In this section we compare 15 crystals that contain germanium. With PBE in the unnamed plane-wave code, we calculate their elastic constant C44, elastic constant C12, volume per atom and maximum zone-centre phonon frequency without LO shift, which the table lists.

| crystal | C44 (GPa) | C12 (GPa) | volume per atom (Å³) | max. phonon at Γ, no LO shift (cm⁻¹) |
|---|---|---|---|---|
| HfGeO4 (I4_1/a) | 70 | 162.87 | 10.6 | 748.7 |
| Ti2ZnGeO6 (R3) | 19 | 145.40 | 11.4 | 647.3 |
| Hf3Ge3N8 (P-6) | 35 | 131.81 | 15.0 | 839.4 |
| GeSnO3 (R32) | 15 | 121.20 | 12.9 | 582.7 |
| FeNi4Ir2Ge (P4/mmm) | 127 | 117.22 | 12.4 | 263.3 |
| NbGe2 (I4/mmm) | 144 | 112.19 | 16.6 | 211.3 |
| TiNiGe (half-Heusler) | 93 | 98.41 | 15.2 | 275.2 |
| GeSnN2 (R-3m) | 54 | 96.95 | 13.3 | 440.4 |
| HfGeN2 (R-3m) | 72 | 77.21 | 13.0 | 550.5 |
| GeSn4C3 (P-43m) | 67 | 63.82 | 19.4 | 499.9 |
| Ge11C (P3m1) | 39 | 44.21 | 21.9 | 584.1 |
| Ca2MgGe2Pb (P-4m2) | 10 | 41.75 | 28.5 | 226.1 |
| Ge2Sn3C (P3m1) | 30 | 36.67 | 25.3 | 505.5 |
| CaSiGe (R3m) | 40 | 29.50 | 23.4 | 317.7 |
| Si2Ge3Sn (I-4m2) | 53 | 17.51 | 24.4 | 373.6 |

The elastic constant C12 ranges from 17.51 GPa for Si2Ge3Sn up to 162.87 GPa for HfGeO4. Most crystals follow one pattern here: the larger the volume per atom, the lower the elastic constant C12.

Compared with HfGeN2, NbGe2 goes against the trend. It has a larger volume per atom, 16.6 Å³ instead of 13.0 Å³, and still its elastic constant C12 of 112.19 GPa is higher than the 77.21 GPa of HfGeN2. Hf3Ge3N8 and FeNi4Ir2Ge also break the trend. The volume per atom of Hf3Ge3N8 is larger (15.0 Å³ versus 12.4 Å³), yet Hf3Ge3N8 has a higher elastic constant C12, 131.81 GPa against 117.22 GPa. If we split the table, the 3 crystals that contain oxygen reach a mean elastic constant C12 of 143.16 GPa, and the rest reach 72.27 GPa.